I ran PBE calculations in VASP for 10 crystals of space group Pnma. The table gives their formation energy and volume per atom. Mean atomic mass needs no calculation here. The formula alone gives it.

```
crystal	formation energy (eV/atom)	mean atomic mass (u)	volume per atom (Å³)
FeP	-0.63	43.4	11.3
TiCoSi	-0.81	45.0	13.0
TmFe5Ge	-0.13	74.4	13.8
Sc2VRhSi3	-0.78	46.9	16.0
DyNiSi	-0.82	83.1	17.0
DyNiGe	-0.80	97.9	17.7
YGaCo	-0.50	72.5	17.9
LaNiSiGe	-0.75	74.6	19.0
DyNiSn	-0.68	113.3	20.3
Dy3NiGe2	-0.80	115.2	22.3
```

Crystals with a higher mean atomic mass mostly have a larger volume per atom as well. It is a tendency, not a strict rule. Against this, DyNiSi has a higher mean atomic mass than YGaCo (83.1 u against 72.5 u). Its volume per atom, 17.0 Å³, is smaller than that of YGaCo, 17.9 Å³. The mean volume per atom is 19.3 Å³ for the 5 crystals that contain nickel. It is 14.4 Å³ for all others.